I ran PBE calculations in SIESTA for 14 crystals of three elements, and the table gives the maximum atomic spin moments that came out of them. The geometries were fixed in advance by a relaxation with PBEsol, and these calculations used them as they were. The mean atomic mass is not a result of the calculations. It follows from the formula.

```
crystal   structure  max. spin moment of an atom (μB)  mean atomic mass (u)
MnGaNi2     Heusler                             3.426                 60.51
CdCu4O5          Cm                             0.002                 44.66
Hf3VO8         Pmmm                             1.077                 59.53
NaMnH4         Cmmm                             2.853                 13.66
MnFe2Ni3       P2/m                             2.511                 57.12
CrNiAs         Pmm2                             2.767                 61.87
FeNi3B4          Pm                             0.919                 34.40
VWN2           P3m1                             0.607                 65.70
CoAgSn       I4/mmm                             0.673                 95.17
Fe5CoNi4       P2/m                             2.631                 57.29
TaNb5Fe7        R3m                             1.414                 79.72
Co7PtSi4       Pmm2                             0.406                 60.00
VCo4Si       Pmc2_1                             0.359                 52.46
LaFeNi4       P-6m2                             2.558                 71.59
```

Of all the crystals here, MnGaNi2 has the largest maximum atomic spin moment (3.426 μB), while CdCu4O5 has the smallest (0.002 μB). As far as this table goes, the maximum atomic spin moment does not follow the mean atomic mass in any recognisable way. The mean atomic mass of MnGaNi2 (60.51 u) is close to that of Hf3VO8 (59.53 u). Their maximum atomic spin moments, however, differ clearly, at 3.426 μB and 1.077 μB. The 3 crystals that contain manganese have a mean maximum atomic spin moment of 2.930 μB, the others one of 1.219 μB.